## Table: density, formation energy and volume per atom for crystals that contain carbon

This page gives calculated density, formation energy and volume per atom for 11 crystals that contain carbon. The calculations were done in VASP at the rev-vdW-DF2 level. The mean atomic mass in the table comes straight from the formula, not from the calculations.

| crystal | structure | density (g/cm³) | mean atomic mass (u) | formation energy (eV/atom) | volume per atom (Å³) |
|---|---|---|---|---|---|
| CO2 | R-3c | 1.72 | 14.7 | -1.373 | 14.198 |
| NaC12 | P6/mmm | 2.26 | 12.9 | -0.031 | 9.445 |
| Si7GeC6 | R3m | 3.37 | 24.4 | -0.104 | 12.013 |
| Mn2P2CO2 | C2/m | 4.08 | 30.8 | -0.420 | 12.554 |
| Mn2CN2O2 | C2/m | 4.22 | 26.0 | -0.766 | 10.232 |
| Ti4TeSe3C2 | Amm2 | 4.75 | 58.0 | -0.646 | 20.263 |
| Si3Sn2C5 | R3m | 4.76 | 38.2 | 0.660 | 13.325 |
| BaFeCO2 | P4/mmm | 6.18 | 47.4 | -0.899 | 12.736 |
| TiPbC2 | P3m1 | 6.78 | 69.8 | 0.634 | 17.085 |
| VSnPbC | P3m1 | 8.05 | 97.2 | 0.347 | 20.059 |
| HfPbSeC | P3m1 | 8.79 | 119.2 | 0.005 | 22.515 |

Of all crystals in the table, HfPbSeC has the largest volume per atom (22.515 Å³) and NaC12 the smallest volume per atom (9.445 Å³). On the whole, the volume per atom and the mean atomic mass go up together: a larger volume per atom tends to come with a higher mean atomic mass. CO2 and Mn2P2CO2 go the other way. Although the volume per atom of CO2 (14.198 Å³) is larger than that of Mn2P2CO2 (12.554 Å³), the mean atomic mass of CO2 (14.7 u) is lower than that of Mn2P2CO2 (30.8 u). The 3 crystals that contain lead have a mean volume per atom of 19.886 Å³, the others one of 13.096 Å³.